We report the maximum gap near the Fermi level, distance to the site's neighbours and change in volume per atom of 12 point defects in crystals that contain indium. All values were computed with PBEsol in the unnamed plane-wave code.

```
crystal	crystal structure	defect	max. gap near the Fermi level (eV)	mean distance to neighbours (Å)	change in volume (%)
In2Ge2O7	Fd-3m	Si-doped, cell of 44 atoms	1.32	1.802	-1.17
AlGa2In2P5	Cm	Mg-doped, cell of 30 atoms	1.41	2.495	-0.46
GaIn3P4	Amm2	Al-doped, cell of 32 atoms	0.69	2.413	0.03
GaInAsP	Cm	25% Hf	0.94	2.552	0.11
YScInN3	I4mm	C-doped, cell of 30 atoms	0.33	2.349	0.86
InB2N3	Cmc2_1	Be-doped, cell of 48 atoms	1.01	1.758	0.88
InCuO2	C2/m	Cd-doped, +0.75% biaxial strain in the (11-20) plane, cell of 36 atoms	0.23	2.106	1.00
ScAlIn2O6	R3	Zn-doped, cell of 40 atoms	2.51	2.078	1.34
Al2In2S5O	C2	25% Sn	0.41	2.626	1.36
In2O3	R-3c	Bi-doped, cell of 40 atoms	0.94	2.326	1.67
In2SiGeO7	Cm	Sb-doped, cell of 44 atoms	2.07	1.926	2.38
NbInO4	P2/c	Pb-doped, cell of 24 atoms	1.47	2.299	2.57
```

The change in volume per atom reaches its maximum of 2.57 % for Pb-doped NbInO4. Its minimum, -1.17 %, belongs to Si-doped In2Ge2O7. The table gives no clear link between the change in volume per atom and the maximum gap near the Fermi level.